Listed below are 8 crystals that contain tantalum with their mean nearest-neighbour distance and density of states near the Fermi level, all calculated with PBE using CP2K.

| crystal | mean nearest-neighbour distance (Å) | DOS within 0.2 eV of the Fermi level (states/eV per atom) |
|---|---|---|
| HfTa (P4/mmm) | 2.95 | 1.373 |
| TaNiSi2Ge2 (F222) | 2.70 | 0.608 |
| Ta3Te4 (C2/m) | 2.80 | 0.524 |
| Zr2TaVSi4 (Pmmm) | 2.61 | 0.502 |
| TaVMoP3 (P-6) | 2.44 | 0.496 |
| TaNbMoP3 (P-6) | 2.50 | 0.440 |
| TaMoCN (R3m) | 2.14 | 0.345 |
| HfTaPd2Si4 (Pm) | 2.54 | 0.312 |

A larger mean nearest-neighbour distance mostly goes with a higher density of states near the Fermi level in this table. HfTaPd2Si4 has a larger mean nearest-neighbour distance than TaVMoP3, 2.54 Å against 2.44 Å. Its density of states near the Fermi level is nevertheless lower, 0.312 states/eV per atom against 0.496 states/eV per atom.

A calculated result does not prove that a crystal can be made. Some of the crystals in this set exist only on paper.